**Point defects in crystals that contain arsenic compared by distance to the site's neighbours and change in volume per atom**

This covers 9 point defects in crystals that contain arsenic. The distance to the site's neighbours and change in volume per atom in the table were all obtained from PBE calculations in VASP 6.6.1.

| crystal | crystal structure | defect | mean distance to neighbours (Å) | change in volume (%) |
|---|---|---|---|---|
| ZnSnAsP | Pmm2 | 12.5% Si | 2.491 | -0.518 |
| Al6SbAs4P | Cm | Sn-doped, cell of 24 atoms | 2.705 | 2.164 |
| Al7As3P4 | R3m | 25% Sn | 2.698 | 5.247 |
| Ga4As3P | Cm | 25% Si | 2.428 | 0.273 |
| In4AsP3 | P-43m | Ge-doped, cell of 32 atoms | 2.627 | 0.810 |
| In4As3P | Cm | 16.7% Si | 2.606 | -0.636 |
| Ga4SbAsP2 | R3m | Sn-doped, cell of 32 atoms | 2.596 | -0.335 |
| Ga6Sb2As3P | Pmm2 | 8.33% Sn | 2.719 | 2.999 |
| InAs | I-4m2 | 6.25% S, −1% biaxial strain in the (001) plane | 2.692 | 0.355 |

As a rule, a larger distance to the site's neighbours goes along with a larger change in volume per atom in this table, though it doesn't hold for every pair. In4As3P with 16.7% Si and Ga4As3P with 25% Si go against it. The distance to the site's neighbours of In4As3P with 16.7% Si is larger than that of Ga4As3P with 25% Si (2.606 Å and 2.428 Å), but the change in volume per atom of In4As3P with 16.7% Si is smaller: -0.636 % compared with 0.273 %. With 2.698 Å and 2.692 Å, Al7As3P4 with 25% Sn and InAs with 6.25% S are almost level in distance to the site's neighbours. Their change in volume per atom is another matter: 5.247 % against 0.355 %. The change in volume per atom ranges from -0.636 % for In4As3P with 16.7% Si up to 5.247 % for Al7As3P4 with 25% Sn.